For 9 films that contain oxygen, the electron affinity and minimum direct gap given here were computed with r2SCAN, using VASP 6.6.1.

| crystal | crystal structure | film | electron affinity (eV) | minimum direct gap (eV) |
|---|---|---|---|---|
| PbO2(001) | rutile | 6.8 Å | 6.724 | 0.38 |
| GeSnO4(100) | P-42_1m | 9.2 Å | 6.094 | 2.28 |
| SrBiClO2(100) | Cmcm | 5.7 Å | 3.521 | 2.85 |
| Al2O3(100) | C2/m | 5.8 Å | 2.135 | 5.22 |
| ZrGeO4(010) | Cmmm | 6.7 Å | 5.449 | 2.37 |
| CdSnO3(11-20) | R-3 | 11.0 Å | 5.446 | 1.59 |
| NaSbO2(001) | C2/c | 10.9 Å | 2.901 | 2.08 |
| ThGeO4(001) | I4_1/a | 11.5 Å | 2.548 | 4.50 |
| LaVO4(110) | I4_1/amd | 10.5 Å | 4.168 | 3.25 |

As a rule, though with exceptions, a crystal whose electron affinity is larger has a smaller minimum direct gap. Not every pair follows it, however. For GeSnO4(100) the electron affinity is 6.094 eV and for CdSnO3(11-20) it is 5.446 eV, so GeSnO4(100) has the larger electron affinity, but its minimum direct gap of 2.28 eV is larger than the 1.59 eV found for CdSnO3(11-20). Another departure from the trend appears with ZrGeO4(010) and NaSbO2(001). Although the electron affinity of ZrGeO4(010) is larger (5.449 eV compared with 2.901 eV for NaSbO2(001)), its minimum direct gap (2.37 eV) is larger than that of NaSbO2(001) (2.08 eV). The largest electron affinity in the set belongs to PbO2(001) (6.724 eV), and the smallest belongs to Al2O3(100) (2.135 eV).